## Computed density of states near the Fermi level and Fermi velocity for crystals of space group I4/mmm

For 9 crystals of space group I4/mmm, I ran PBEsol calculations in VASP and collected the density of states near the Fermi level and Fermi velocity in the table below. The crystal structures were relaxed with PBE beforehand, and these calculations use those geometries. The mean atomic mass follows from the formula alone and was not computed.

```
crystal  DOS within 0.2 eV of the Fermi level (states/eV per atom)  mean atomic mass (u)  mean Fermi velocity (×10⁵ m/s)
Zn3Ge                                                          0.3                  67.2                          12.547
LiZn2Tl                                                        0.3                  85.5                          10.919
Pt2Si                                                          0.3                 139.4                          10.409
MgHg2                                                          0.3                 141.8                          10.283
LiTlPd2                                                        0.3                 106.0                           9.635
CaN2                                                           0.4                  22.7                           5.439
PdIr2                                                          1.3                 163.6                           3.828
Ti2Ag                                                          0.7                  67.9                           3.294
TiAl2Ni                                                        1.1                  40.1                           2.160
```

The Fermi velocity ranges from 2.160 ×10⁵ m/s for TiAl2Ni up to 12.547 ×10⁵ m/s for Zn3Ge. The density of states near the Fermi level and the Fermi velocity tend to move in opposite directions in this table. The trend breaks for PdIr2 and Ti2Ag. Although PdIr2 has the higher density of states near the Fermi level of the two (1.3 states/eV per atom and 0.7 states/eV per atom), its Fermi velocity is higher, at 3.828 ×10⁵ m/s against 3.294 ×10⁵ m/s.